For 7 crystals of three elements, volume per atom, minimum direct gap and density were computed at the optB88-vdW level using CP2K and are summarized in the table.

| crystal | structure | volume per atom (Å³) | minimum direct gap (eV) | density (g/cm³) |
|---|---|---|---|---|
| SiCN2 | Pmn2_1 | 9.07 | 2.418 | 3.1 |
| Si3Sn2C5 | P3m1 | 12.85 | 2.378 | 4.9 |
| LiIO3 | P6_3 | 13.31 | 2.755 | 4.5 |
| Mo2SeS3 | P2_1/m | 19.35 | 1.390 | 5.3 |
| Al3AsP2 | P3m1 | 21.59 | 2.418 | 2.8 |
| Mg2TeS | P4/mmm | 22.93 | 1.181 | 3.8 |
| BaTiSe3 | P3m1 | 27.55 | 0.614 | 5.1 |

A larger volume per atom is mostly accompanied by a smaller minimum direct gap. Compared with SiCN2, LiIO3 has a larger volume per atom (13.31 Å³ against 9.07 Å³), while its minimum direct gap is larger (2.755 eV against 2.418 eV). The largest volume per atom is found for BaTiSe3, the smallest volume per atom for SiCN2.